Density, Poisson's ratio, transverse speed of sound and volume per atom for a set of crystals of space group R-3m

For 17 crystals of space group R-3m, the density, Poisson's ratio, transverse speed of sound and volume per atom below were calculated with EAM in LAMMPS 22 Jul 2025.

| crystal | density (g/cm³) | Poisson's ratio | transverse speed of sound (km/s) | volume per atom (Å³) |
|---|---|---|---|---|
| AgPt | 16.4 | 0.368 | 1.83 | 15.31 |
| CoPt | 16.3 | 0.369 | 2.03 | 12.91 |
| Ag5Pt3 | 15.0 | 0.362 | 1.86 | 15.52 |
| AuPd4 | 13.6 | 0.393 | 1.76 | 15.18 |
| Ag4Au | 12.3 | 0.369 | 1.60 | 16.97 |
| CoNi3Pd4 | 10.4 | 0.355 | 2.25 | 13.20 |
| Co4Ag3Pd | 9.9 | 0.352 | 2.35 | 13.99 |
| Co3Pd | 9.6 | 0.349 | 2.49 | 12.28 |
| Zr2FePd3 | 9.2 | 0.365 | 2.54 | 16.69 |
| Co2Ni2Ag | 9.2 | 0.334 | 2.42 | 12.40 |
| CoNi2Cu2 | 8.9 | 0.295 | 2.79 | 11.32 |
| NiCu4 | 8.9 | 0.331 | 2.49 | 11.68 |
| CoCu | 8.9 | 0.310 | 2.62 | 11.44 |
| Zr2Co3Ni | 8.4 | 0.322 | 2.77 | 13.77 |
| Fe4Ni | 8.0 | 0.317 | 2.91 | 11.69 |
| Ti2Co3Ag | 7.3 | 0.344 | 2.65 | 14.46 |
| Al2Co2Cu | 5.9 | 0.318 | 2.50 | 13.26 |

- The transverse speed of sound ranges from 1.60 km/s for Ag4Au to 2.91 km/s for Fe4Ni.
- As a tendency, the transverse speed of sound is lower where the density is higher.
- CoNi2Cu2 breaks this tendency: its density is higher than that of Al2Co2Cu (8.9 g/cm³ against 5.9 g/cm³), yet its transverse speed of sound is higher (2.79 km/s against 2.50 km/s).
- The mean transverse speed of sound is 1.91 km/s among the 3 crystals that contain platinum and 2.44 km/s among the rest.